## Sheets that contain tellurium: band gap and maximum atomic spin moment

We report the band gap and maximum atomic spin moment of 10 sheets that contain tellurium. The values were obtained from LDA calculations in CP2K. The geometries come from an earlier relaxation with PBE+D3(BJ).

| crystal | form | band gap (eV) | max. spin moment of an atom (μB) |
|---|---|---|---|
| MnBiSbTe4 | 2 layers | 0.4 | 4.6 |
| MnBi2Te4 | parallel, Te over Te | 0.6 | 4.6 |
| CrGeTe3 | single layer | 0.3 | 3.5 |
| VTeSe | 4 layers | 0.0 | 1.1 |
| VTe2 | 2 layers | 0.0 | 0.0 |
| MnInBiTe4 | 2 layers | 0.0 | 4.5 |
| ZrVTe2Se2 | single layer | 0.0 | 1.6 |
| CrMoGe2Te6 | 2 layers | 0.0 | 0.0 |
| CrSiTe3 | single layer | 0.5 | 3.5 |
| Mn4TeSe3 | single layer | 0.0 | 1.7 |

A larger band gap generally goes with a larger maximum atomic spin moment, although not in every case. A departure from this pattern appears for CrGeTe3 and MnInBiTe4. The band gap is larger for CrGeTe3 (0.3 eV) than for MnInBiTe4 (0.0 eV), yet the maximum atomic spin moment is smaller for CrGeTe3 (3.5 μB) than for MnInBiTe4 (4.5 μB). A mean maximum atomic spin moment of 4.6 μB is found for the 3 crystals that contain bismuth, while the other crystals average 1.6 μB.